The table below lists the mean nearest-neighbour distances of 16 crystals of space group P3m1 that contain silver, calculated with MACE-MPA-0 in MACE 0.3.16. The mean atomic mass listed in the table follows from the formula of each crystal and does not depend on the calculations.

```
crystal       mean atomic mass (u)  mean nearest-neighbour distance (Å)
TiIn2Ag                       96.3                                 2.95
In2AgAu                      133.6                                 2.88
Ag5Pd4Sn3                    110.1                                 2.80
CoAg5Pd3Sn3                  106.1                                 2.77
Ag2Pd7Sn3                    109.7                                 2.76
Ni4Ag5Sn3                     94.2                                 2.68
Co2Ag5Pd2Sn3                 102.2                                 2.68
InCoCuAg                      86.3                                 2.62
Ag6TeSe5                      97.5                                 2.59
CoCuAgIr                     105.6                                 2.58
Co3CuAg2                      76.0                                 2.57
InNi3CuAg                     77.1                                 2.56
Co8Ag3Ir3                     98.0                                 2.55
Al3NiAg                       49.5                                 2.49
AlAgS2                        49.7                                 2.43
NaAlGaAgO4                    36.4                                 2.02
```

In the table, TiIn2Ag has the largest mean nearest-neighbour distance and NaAlGaAgO4 the smallest, with values of 2.95 Å and 2.02 Å respectively. The table suggests that the mean atomic mass generally follows the mean nearest-neighbour distance: crystals whose mean nearest-neighbour distance is larger mostly have a mean atomic mass that is higher too. TiIn2Ag is one case that doesn't fit. Its mean nearest-neighbour distance of 2.95 Å is larger than the 2.76 Å of Ag2Pd7Sn3. Its mean atomic mass of 96.3 u is lower than the 109.7 u of Ag2Pd7Sn3.